Calculated density of states near the Fermi level and defect formation energy of copper vacancies

The following table contains the density of states near the Fermi level and defect formation energy of 11 copper vacancies. These values were obtained by calculation with PBE, run in VASP.

```
crystal      crystal structure                                                      defect  DOS within 0.4 eV of the Fermi level (states/eV per atom)  defect formation energy (eV)
In2CuO4                 spinel                                Cu vacancy, cell of 27 atoms                                                        0.6                         2.919
GaCu6Pt                 P4/mmm        Cu vacancy (next to 8 Cu and 4 Ga), cell of 31 atoms                                                        0.3                         0.596
CuSnPF                  P4/mmm                                Cu vacancy, cell of 31 atoms                                                        0.2                        -0.242
Zr2CuOs                 P4/mmm                                Cu vacancy, cell of 31 atoms                                                        0.8                         1.081
Ti2AlCu                   Pmmm                                Cu vacancy, cell of 31 atoms                                                        1.0                         2.022
Cu4SbAs                   P4mm  Cu vacancy (next to 1 As, 4 Cu and 4 Sb), cell of 23 atoms                                                        0.3                        -0.011
TiCu                    P4/nmm                                Cu vacancy, cell of 31 atoms                                                        0.7                         1.015
Ni2Cu                CdI2 type                                Cu vacancy, cell of 26 atoms                                                        1.3                         1.292
ZrCuSiAs                P4/nmm                                Cu vacancy, cell of 31 atoms                                                        0.2                         0.013
Al3CuAg2                  P3m1                                Cu vacancy, cell of 23 atoms                                                        0.3                         0.826
Al5Cu2AgIr2                 Cm                 Cu vacancy (10-fold site), cell of 29 atoms                                                        0.4                         1.107
```

The highest defect formation energy in the table was that of the Cu vacancy in In2CuO4 (2.919 eV), and the lowest was that of the Cu vacancy in CuSnPF (-0.242 eV). The table showed a tendency for the defect formation energy to be higher in crystals where the density of states near the Fermi level was higher. Compared with the Cu vacancy in In2CuO4, the Cu vacancy in Zr2CuOs had a higher density of states near the Fermi level, 0.8 states/eV per atom against 0.6 states/eV per atom, and yet a lower defect formation energy, 1.081 eV against 2.919 eV, contrary to the tendency.

Only neutral defects were considered, and the reference for exchanged atoms was the pure elements.